The following table holds the basal-plane lattice thermal conductivity at 300 K and elastic constant C11 of 7 crystals of space group P3m1. The values come from calculations in UPET with PET-OMat-S.

| crystal | basal-plane lattice thermal conductivity at 300 K (W/(m K)) | C11 (GPa) |
|---|---|---|
| Zn2Cd2Te3Se | 1.7 | 58 |
| MgCd3Te2Se2 | 4.2 | 58 |
| CaMg2AsP | 5.0 | 107 |
| MgCdSeS | 10.0 | 71 |
| Al2InAs3 | 23.2 | 109 |
| AlGaBP3 | 25.9 | 165 |
| ScAlN2 | 60.7 | 248 |

Averaged over the 3 crystals that contain aluminium, the elastic constant C11 is 174 GPa. For the remaining crystals it is 74 GPa. As a tendency, the crystals with the higher basal-plane lattice thermal conductivities at 300 K also have the higher elastic constants C11. The tendency does not hold for MgCdSeS compared with CaMg2AsP. Although the basal-plane lattice thermal conductivity at 300 K of MgCdSeS is higher, at 10.0 W/(m K) against 5.0 W/(m K), its elastic constant C11 of 71 GPa is lower than the 107 GPa of CaMg2AsP.